The table lists substitution energy, change in volume per atom and distance to the site's neighbours for 18 point defects in crystals that contain germanium. All values were calculated with PET-OMat-S in UPET.

```
crystal,crystal structure,defect,substitution energy (eV),change in volume (%),mean distance to neighbours (Å)
Ge2SnTe2Se,Cm,"P-doped, cell of 24 atoms",0.6,-3.39,2.8688
GeSnSe4,I-4,"Fe-doped, cell of 30 atoms",1.2,-2.75,2.3567
Si3Ge,P-4m2,"B-doped, cell of 32 atoms",0.5,-2.69,2.0817
Ge2Sn,P3m1,"P-doped, cell of 24 atoms",0.3,-2.26,2.4791
Si7Ge6Sn,R3m,"B-doped, cell of 42 atoms",0.9,-2.02,2.1660
GeTe,R3m,"Ti-doped, cell of 32 atoms",-0.3,-1.59,2.9357
Si2GeC,P-4m2,"P-doped, cell of 32 atoms",-0.6,-0.93,2.2725
Si2Ge,P3m1,"P-doped, cell of 24 atoms",0.2,-0.68,2.3824
CoGe,P2_13,"Fe-doped, cell of 32 atoms",0.2,0.04,2.6558
RuGe,P2_13,"Os-doped, cell of 32 atoms",0.6,0.17,2.8051
W3Si5Ge,Cm,"Al-doped, cell of 27 atoms",0.1,0.54,2.6659
Ti10Si3Ge3,P-62m,"Al-doped, cell of 32 atoms",1.4,0.80,2.7784
Ge3Sn,R3m,"Sb-doped, +0.5% biaxial strain in the (0001) plane, cell of 28 atoms",0.4,0.90,2.7119
SiGe3,P3m1,"As-doped, cell of 32 atoms",0.2,0.95,2.5456
Ge2SiN4,R3m,"Ga-doped, cell of 28 atoms",0.6,1.14,1.9288
SiGe2Pb,R3m,"Sb-doped, cell of 28 atoms",0.2,2.20,2.8082
Pd6Si2Ge,P3,"Bi-doped, cell of 27 atoms",1.7,3.68,2.8004
Si3GeC2,C222_1,"P-doped, cell of 24 atoms",0.2,4.87,2.2584
```

Knowing the substitution energy of a crystal here says little about its change in volume per atom. Of all entries, Bi-doped Pd6Si2Ge has the highest substitution energy (1.7 eV). P-doped Si2GeC has the lowest (-0.6 eV).

The defects are neutral. Their energies are for atoms exchanged with the pure elements.